The change in volume per atom, substitution energy and maximum gap near the Fermi level given here for 16 antimony-doped crystals are calculated values (r2SCAN, VASP).

```json
[
  {"crystal": "ZnGa2S4", "crystal structure": "I-4", "defect": "Sb-doped, cell of 35 atoms", "change in volume (%)": 4.51, "substitution energy (eV)": 3.885, "max. gap near the Fermi level (eV)": 1.2},
  {"crystal": "ZnSiAs2", "crystal structure": "I-42d", "defect": "Sb-doped, cell of 32 atoms", "change in volume (%)": 2.80, "substitution energy (eV)": 1.636, "max. gap near the Fermi level (eV)": 0.7},
  {"crystal": "Zn2TeSe", "crystal structure": "R3m", "defect": "Sb-doped, cell of 28 atoms", "change in volume (%)": 2.73, "substitution energy (eV)": 3.417, "max. gap near the Fermi level (eV)": 0.9},
  {"crystal": "MnS", "crystal structure": "R-3m", "defect": "Sb-doped, cell of 28 atoms", "change in volume (%)": 2.55, "substitution energy (eV)": 3.759, "max. gap near the Fermi level (eV)": 1.0},
  {"crystal": "CsCdBr3", "crystal structure": "P6_3/mmc", "defect": "Sb-doped, cell of 30 atoms", "change in volume (%)": 2.49, "substitution energy (eV)": 3.116, "max. gap near the Fermi level (eV)": 2.8},
  {"crystal": "PbF2", "crystal structure": "fluorite", "defect": "Sb-doped, cell of 24 atoms", "change in volume (%)": 2.45, "substitution energy (eV)": 2.808, "max. gap near the Fermi level (eV)": 2.3},
  {"crystal": "AlGa3P4", "crystal structure": "P-4m2", "defect": "Sb-doped, cell of 32 atoms", "change in volume (%)": 2.28, "substitution energy (eV)": 1.128, "max. gap near the Fermi level (eV)": 1.6},
  {"crystal": "CoAsS", "crystal structure": "P2_13", "defect": "Sb-doped, cell of 24 atoms", "change in volume (%)": 2.01, "substitution energy (eV)": 0.632, "max. gap near the Fermi level (eV)": 1.0},
  {"crystal": "MgSe", "crystal structure": "rock salt", "defect": "Sb-doped, cell of 32 atoms", "change in volume (%)": 2.01, "substitution energy (eV)": 3.813, "max. gap near the Fermi level (eV)": 1.7},
  {"crystal": "Si5Ge7", "crystal structure": "P3m1", "defect": "Sb-doped, cell of 36 atoms", "change in volume (%)": 1.93, "substitution energy (eV)": 1.002, "max. gap near the Fermi level (eV)": 0.2},
  {"crystal": "Si3Ge2", "crystal structure": "Cm", "defect": "Sb-doped, cell of 30 atoms", "change in volume (%)": 1.77, "substitution energy (eV)": 1.144, "max. gap near the Fermi level (eV)": 0.7},
  {"crystal": "Ba2ZnGe2O7", "crystal structure": "P-42_1m", "defect": "Sb-doped, cell of 24 atoms", "change in volume (%)": 1.73, "substitution energy (eV)": 2.546, "max. gap near the Fermi level (eV)": 1.6},
  {"crystal": "Si7Ge", "crystal structure": "P2_1/m", "defect": "Sb-doped, cell of 32 atoms", "change in volume (%)": 1.55, "substitution energy (eV)": 1.105, "max. gap near the Fermi level (eV)": 0.4},
  {"crystal": "CdAs2", "crystal structure": "I4_122", "defect": "Sb-doped, cell of 24 atoms", "change in volume (%)": 1.52, "substitution energy (eV)": 0.223, "max. gap near the Fermi level (eV)": 0.6},
  {"crystal": "Zr2HfTiO8", "crystal structure": "I-4", "defect": "Sb-doped, cell of 48 atoms", "change in volume (%)": 1.13, "substitution energy (eV)": 7.027, "max. gap near the Fermi level (eV)": 2.6},
  {"crystal": "BaAg2SnS4", "crystal structure": "I222", "defect": "Sb-doped, cell of 32 atoms", "change in volume (%)": 0.53, "substitution energy (eV)": 1.736, "max. gap near the Fermi level (eV)": 0.7}
]
```

Of the crystals in the table, Sb-doped Zr2HfTiO8 has the highest substitution energy (7.027 eV) and Sb-doped CdAs2 the lowest substitution energy (0.223 eV). With some exceptions, the crystals with a higher substitution energy are also those with a larger maximum gap near the Fermi level.

Sb-doped Zn2TeSe and Sb-doped AlGa3P4 do not follow this trend. Sb-doped Zn2TeSe has the higher substitution energy (3.417 eV against 1.128 eV), but its maximum gap near the Fermi level is smaller (0.9 eV against 1.6 eV). Averaged over the 3 crystals that contain arsenic, the substitution energy is 0.830 eV, while the other crystals give a mean of 2.807 eV. Only neutral defects are considered, with the pure elements as reservoirs for the exchanged atoms.